**Computed effective hole mass and band gap for crystals that contain gallium**

The entries in the table are the effective hole mass and band gap of 16 crystals that contain gallium, computed with rSCAN in VASP. These calculations start from structures relaxed with PBE, not with the method used for the properties themselves. No calculation enters the mean atomic mass. It follows from the formula of each crystal.

\begin{tabular}{lrrr}
\hline
crystal & hole mass (mₑ) & mean atomic mass (u) & band gap (eV) \\
\hline
Al2Ga3InN6 (P3m1) & 0.68 & 38 & 1.2 \\
AlGaSbAs (R3m) & 0.13 & 73 & 0.6 \\
AlGa3O6 (Cm) & 3.38 & 33 & 3.0 \\
GaAlSb2 (Cm) & 0.12 & 85 & 0.8 \\
Al3GaO6 (Pm) & 0.82 & 25 & 3.8 \\
Ga4SbAs4P (Cm) & 0.55 & 73 & 0.4 \\
GaIn2BiO6 (R3) & 2.12 & 60 & 2.0 \\
GaInBi2O6 (P-6m2) & 1.36 & 70 & 1.6 \\
GaIn2BN4 (Cm) & 0.26 & 46 & 0.6 \\
Lu2GaInO6 (P-6m2) & 1.21 & 63 & 2.6 \\
ScGaN2 (P3m1) & 2.48 & 36 & 2.5 \\
AlGa4As4P (Cm) & 0.15 & 64 & 1.2 \\
GaInBi2O6 (R3) & 2.80 & 70 & 3.5 \\
Al2GaInO6 (Cm) & 3.46 & 33 & 3.2 \\
GaInN2 (P3m1) & 0.20 & 53 & 0.5 \\
Sc2GaInO6 (P-6m2) & 1.29 & 37 & 2.7 \\
\hline
\end{tabular}

On the whole, the effective hole mass is larger where the band gap is larger. The trend does not hold for Al3GaO6 and ScGaN2. With 3.8 eV, Al3GaO6 has the larger band gap (against 2.5 eV for ScGaN2), but its effective hole mass is smaller: 0.82 mₑ against 2.48 mₑ.

One more exception involves GaAlSb2 and Ga4SbAs4P. If we compare the two, the band gap of GaAlSb2 is larger, 0.8 eV against 0.4 eV. Its effective hole mass, however, is smaller: 0.12 mₑ for GaAlSb2 and 0.55 mₑ for Ga4SbAs4P. Taking the 8 crystals that contain oxygen as one group and the rest as another, the mean effective hole mass comes to 2.06 mₑ and 0.57 mₑ. The effective hole mass ranges from 0.12 mₑ for GaAlSb2 to 3.46 mₑ for Al2GaInO6.